The table below lists lattice parameter a and density for 8 crystals of space group R3 that contain platinum, calculated with PBE in CP2K 2026.2.

```
crystal     a (Å)  density (g/cm³)
Pt4Bi7Sb    9.594            12.35
Pt4Bi5P3    9.296            11.78
NiPt3Si4    6.963            10.84
Zn4Ni3Pt    6.565             9.85
Al3Pd3PtGe  7.001             9.21
Co3PtSi4    6.416             8.50
Ni3PtSi4    6.573             8.04
Al4Ni3Pt    6.649             7.61
```

The largest lattice parameter a in the table belongs to Pt4Bi7Sb (9.594 Å), the smallest to Co3PtSi4 (6.416 Å). Sorting by density roughly sorts by lattice parameter a as well, with a higher density usually meaning a larger lattice parameter a. Zn4Ni3Pt and Al4Ni3Pt do not fit the tendency. The density of Zn4Ni3Pt is higher (9.85 g/cm³ against 7.61 g/cm³), while its lattice parameter a is smaller (6.565 Å against 6.649 Å). The 4 crystals that contain nickel have a mean lattice parameter a of 6.688 Å, the rest a mean of 8.077 Å.